### Calculated band gap, elastic constant C13 and volume per atom for crystals that contain phosphorus

Calculated band gap, elastic constant C13 and volume per atom of 16 crystals that contain phosphorus (r2SCAN, the unnamed code).

```
crystal       structure  band gap (eV)  C13 (GPa)  volume per atom (Å³)
InPS4               I-4           2.87       20.6                  25.0
Al3Ga2InP6         P31m           1.86       39.8                  21.2
Al3CuP2S2         P-4m2           1.48       68.6                  19.4
Ga2InP3          P6_3mc           1.29       35.9                  22.0
Ga3InP4            P3m1           1.26       35.5                  21.6
CdP2             I4_122           0.99       37.6                  22.4
Al6Sb3As2P         P3m1           0.82       33.2                  25.6
B2PN               P3m1           0.64       54.6                   8.8
Ga2CuPSe2         I-4m2           0.56       58.3                  21.3
GaIn3As2P2          R3m           0.46       35.3                  25.7
YCd4PO4          P4/mmm           0.43       53.4                  16.4
CaCdGeP2         P6_3mc           0.19       34.8                  23.3
Nb2V2Si4As3P       I4mm           0.00       75.9                  15.0
ZrCoP2           P4/nmm           0.00      109.3                  14.3
Al5GaP3N3          P3m1           0.00       72.4                  15.0
In6Sb3As2P         P3m1           0.00       28.4                  31.3
```

The highest elastic constant C13 belongs to ZrCoP2, at 109.3 GPa. The lowest elastic constant C13 belongs to InPS4, at 20.6 GPa. On the whole, the elastic constant C13 is lower where the volume per atom is larger. The trend does not hold for Nb2V2Si4As3P and B2PN. Nb2V2Si4As3P has the larger volume per atom, 15.0 Å³ against 8.8 Å³, but its elastic constant C13 is higher, 75.9 GPa against 54.6 GPa. The 6 crystals that contain indium have a mean elastic constant C13 of 32.6 GPa, the others one of 59.8 GPa. The calculations leave open whether every crystal here can be made. Some exist only on paper.